**Density and volume per atom of crystals of space group P3m1**

For 11 crystals of space group P3m1 I calculated the density and volume per atom with rev-vdW-DF2, using VASP. The results are in the table. The mean atomic mass was derived from the formula rather than from the runs.

| crystal | density (g/cm³) | mean atomic mass (u) | volume per atom (Å³) |
|---|---|---|---|
| GeSnC2 | 6.53 | 54 | 13.7 |
| ZrWSeS3 | 5.99 | 75 | 20.8 |
| Hf2TiSe3S3 | 6.08 | 82 | 22.4 |
| ZrWSe2S2 | 6.47 | 83 | 21.3 |
| Sn3Se5S | 5.62 | 87 | 25.7 |
| V4Te6SeS | 6.35 | 90 | 23.5 |
| InBiS2 | 4.39 | 97 | 36.7 |
| TiWTe3S | 7.49 | 108 | 23.9 |
| HgBiS2 | 6.28 | 118 | 31.3 |
| V2W2Te7Se | 8.10 | 120 | 24.6 |
| SnBi2Sb2Te7 | 6.93 | 139 | 33.4 |

InBiS2 had the largest volume per atom in the table (36.7 Å³), and GeSnC2 had the smallest volume per atom (13.7 Å³). Crystals with a higher mean atomic mass mostly had a larger volume per atom as well. One exception was V2W2Te7Se: its mean atomic mass was higher than that of InBiS2 (120 u against 97 u), yet its volume per atom was smaller (24.6 Å³ against 36.7 Å³). I split the table into the 3 crystals that contain bismuth and the remainder. The mean volume per atom was 33.8 Å³ for the first group and 22.0 Å³ for the second.